## Computed Fermi velocity and density of states near the Fermi level for crystals that contain tin

I've put the Fermi velocity and density of states near the Fermi level of 6 crystals that contain tin into the table below. The figures come from LDA calculations run in GPAW 26.7.0. The crystal structures themselves come from an earlier relaxation with r2SCAN+rVV10. Just to be clear, the mean atomic masses are not computed results but are simply derived from the formulae.

<table>
<tr><th>crystal</th><th>mean Fermi velocity (×10⁵ m/s)</th><th>mean atomic mass (u)</th><th>DOS within 0.2 eV of the Fermi level (states/eV per atom)</th></tr>
<tr><td>SnBiBr (P3m1)</td><td>7.772</td><td>135.86</td><td>0.44</td></tr>
<tr><td>SnSbBr (P3m1)</td><td>3.092</td><td>106.79</td><td>0.36</td></tr>
<tr><td>CdSnSe2 (P4mm)</td><td>4.758</td><td>97.27</td><td>0.22</td></tr>
<tr><td>Ge2SnC (P3m1)</td><td>7.381</td><td>69.00</td><td>0.43</td></tr>
<tr><td>CuSnO2 (P4mm)</td><td>3.146</td><td>53.56</td><td>0.46</td></tr>
<tr><td>SiSnC2 (Pmm2)</td><td>6.102</td><td>42.70</td><td>0.33</td></tr>
</table>

There is no obvious link between the Fermi velocity and the density of states near the Fermi level here. Of all the crystals here, CuSnO2 has the highest density of states near the Fermi level (0.46 states/eV per atom) and CdSnSe2 the lowest (0.22 states/eV per atom).